**Calculated substitution energy, gap between filled and empty levels, change in volume per atom and distance to the site's neighbours, gallium-doped crystals that contain aluminium**

This entry records the substitution energy, gap between filled and empty levels, change in volume per atom and distance to the site's neighbours of 9 gallium-doped crystals that contain aluminium. The values came from PBEsol calculations run in Quantum ESPRESSO 7.5.

```
crystal,crystal structure,defect,substitution energy (eV),gap between filled and empty levels (eV),change in volume (%),mean distance to neighbours (Å)
Ti3Al,P6_3/mmc,"Ga-doped, cell of 24 atoms",-0.26,0.000,-0.438,2.8183
ScAl2InS6,R3,"Ga-doped, cell of 40 atoms",1.32,1.733,0.345,2.4767
AlInAs2,P-4m2,"Ga-doped, cell of 32 atoms",-0.22,0.667,-1.324,2.4691
AlP,zinc blende,"Ga-doped, cell of 32 atoms",0.37,1.453,-0.109,2.3638
Sc2AlInN4,Pmm2,"Ga-doped, cell of 32 atoms",1.91,1.303,0.552,2.2241
ScAlN2,P-3m1,"Ga-doped, cell of 48 atoms",2.30,0.266,0.480,2.1250
ScAlO3,R32,"Ga-doped, cell of 40 atoms",2.81,4.293,0.734,2.0203
InAlN2,P3m1,"Ga-doped, cell of 36 atoms",-1.59,0.620,-1.855,1.9429
AlF3,R-3c,"Ga-doped, cell of 32 atoms",3.91,6.984,0.669,1.8802
```

Of the crystals in the table, Ga-doped AlF3 had the largest gap between filled and empty levels (6.984 eV) and Ga-doped Ti3Al the smallest gap between filled and empty levels (0.000 eV). The table showed a tendency for the substitution energy to be higher in crystals whose gap between filled and empty levels was larger. Ga-doped AlP and Ga-doped ScAlN2 were one exception. Although Ga-doped AlP had the larger gap between filled and empty levels (1.453 eV, against 0.266 eV for Ga-doped ScAlN2), its substitution energy of 0.37 eV was lower than the 2.30 eV of Ga-doped ScAlN2. Energies of the neutral defects were referenced to the pure elements, with which atoms were exchanged.